For 15 point defects in crystals that contain vanadium I computed the defect formation energy and density of states near the Fermi level with PBE in GPAW. The table gives the results.

```json
[
  {"crystal": "Ta3VO8", "crystal structure": "Cmmm", "defect": "O vacancy (site 1 of 3), cell of 23 atoms", "defect formation energy (eV)": 5.7, "DOS within 0.4 eV of the Fermi level (states/eV per atom)": 0.348},
  {"crystal": "TaVC2", "crystal structure": "R-3m", "defect": "Ta vacancy, cell of 27 atoms", "defect formation energy (eV)": 4.2, "DOS within 0.4 eV of the Fermi level (states/eV per atom)": 0.390},
  {"crystal": "ZrVSi", "crystal structure": "P4/nmm", "defect": "Si vacancy, cell of 23 atoms", "defect formation energy (eV)": 4.2, "DOS within 0.4 eV of the Fermi level (states/eV per atom)": 0.741},
  {"crystal": "ScVB4", "crystal structure": "Pmmm", "defect": "B vacancy (site 1 of 2), cell of 23 atoms", "defect formation energy (eV)": 3.3, "DOS within 0.4 eV of the Fermi level (states/eV per atom)": 0.298},
  {"crystal": "TiVC2", "crystal structure": "R-3m", "defect": "C interstitial, cell of 29 atoms", "defect formation energy (eV)": 3.0, "DOS within 0.4 eV of the Fermi level (states/eV per atom)": 0.366},
  {"crystal": "TaVC", "crystal structure": "P3m1", "defect": "C vacancy, cell of 26 atoms", "defect formation energy (eV)": 2.7, "DOS within 0.4 eV of the Fermi level (states/eV per atom)": 0.652},
  {"crystal": "V", "crystal structure": "bcc", "defect": "V vacancy, cell of 31 atoms", "defect formation energy (eV)": 2.3, "DOS within 0.4 eV of the Fermi level (states/eV per atom)": 1.544},
  {"crystal": "TiVCN", "crystal structure": "R3m", "defect": "H interstitial, cell of 29 atoms", "defect formation energy (eV)": 1.6, "DOS within 0.4 eV of the Fermi level (states/eV per atom)": 0.435},
  {"crystal": "Nb2VCN2", "crystal structure": "I4/mmm", "defect": "V vacancy, cell of 29 atoms", "defect formation energy (eV)": 1.6, "DOS within 0.4 eV of the Fermi level (states/eV per atom)": 0.398},
  {"crystal": "VMnB4", "crystal structure": "Pmmm", "defect": "Mn vacancy, cell of 23 atoms", "defect formation energy (eV)": 1.0, "DOS within 0.4 eV of the Fermi level (states/eV per atom)": 0.408},
  {"crystal": "Ta2VOs", "crystal structure": "Heusler", "defect": "V-on-Ta antisite, cell of 32 atoms", "defect formation energy (eV)": 0.2, "DOS within 0.4 eV of the Fermi level (states/eV per atom)": 0.679},
  {"crystal": "Hf2V2SiGe", "crystal structure": "P4mm", "defect": "H interstitial, cell of 25 atoms", "defect formation energy (eV)": -0.3, "DOS within 0.4 eV of the Fermi level (states/eV per atom)": 0.455},
  {"crystal": "TaNbVN3", "crystal structure": "P3m1", "defect": "Ta-on-V antisite, cell of 24 atoms", "defect formation energy (eV)": -0.3, "DOS within 0.4 eV of the Fermi level (states/eV per atom)": 0.135},
  {"crystal": "Ta2VC3", "crystal structure": "P-3m1", "defect": "Ta-on-V antisite, cell of 24 atoms", "defect formation energy (eV)": -0.4, "DOS within 0.4 eV of the Fermi level (states/eV per atom)": 0.390},
  {"crystal": "TiVCo2Si2", "crystal structure": "Pmn2_1", "defect": "Ti-on-V antisite, cell of 24 atoms", "defect formation energy (eV)": -0.6, "DOS within 0.4 eV of the Fermi level (states/eV per atom)": 0.787}
]
```

The defect formation energy ranges from -0.6 eV for the Ti-on-V antisite in TiVCo2Si2 to 5.7 eV for the O vacancy in Ta3VO8. Across these crystals, the defect formation energy shows no clear dependence on the density of states near the Fermi level. Each defect is neutral, and its energy assumes that atoms are exchanged with the pure elements.